# Results for point defects in crystals that contain potassium: defect formation energy, outward shift of the neighbours and maximum gap near the Fermi level

The table lists defect formation energy, outward shift of the neighbours and maximum gap near the Fermi level for 11 point defects in crystals that contain potassium. I calculated every value with r2SCAN, running VASP.

| crystal | crystal structure | defect | defect formation energy (eV) | mean outward shift of neighbours (Å) | max. gap near the Fermi level (eV) |
|---|---|---|---|---|---|
| K2Se3 | Cmc2_1 | Se vacancy (7-fold site), cell of 29 atoms | −0.741 | −0.307 | 0.94 |
| KCSN | Pbcm | S vacancy, cell of 31 atoms | 1.414 | −0.157 | 4.58 |
| KMgBi | P4/nmm | Bi vacancy, cell of 23 atoms | 3.351 | −0.100 | 0.59 |
| K4ZnAsP | R3m | P-on-As antisite, cell of 28 atoms | 0.236 | −0.071 | 1.23 |
| KInS2 | R-3m | In-on-K antisite, cell of 28 atoms | 2.039 | −0.008 | 1.88 |
| K2PtC2 | P-3m1 | Pt vacancy, cell of 29 atoms | 2.123 | −0.001 | 1.18 |
| K2Te | antifluorite | Te vacancy, cell of 23 atoms | 0.601 | 0.034 | 1.78 |
| KLi2PS4 | I-42m | S-on-P antisite, cell of 32 atoms | 3.889 | 0.095 | 1.16 |
| KTaO3 | cubic perovskite | Ta vacancy, cell of 39 atoms | 19.459 | 0.105 | 1.72 |
| KInTe2 | I4/mcm | In vacancy, cell of 31 atoms | 4.142 | 0.288 | 1.48 |
| KCuH3 | I4/mcm | Cu vacancy, cell of 29 atoms | 0.638 | 0.606 | 1.10 |

The defect formation energy and the maximum gap near the Fermi level don't seem to be related in any clear way here. A mean maximum gap near the Fermi level of 2.54 eV holds for the 3 crystals that contain sulfur, compared with 1.25 eV for the others. The S vacancy in KCSN has the largest maximum gap near the Fermi level in the table, at 4.58 eV, and the Bi vacancy in KMgBi the smallest, at 0.59 eV. The defects are neutral, and their energies are for atoms exchanged with the pure elements.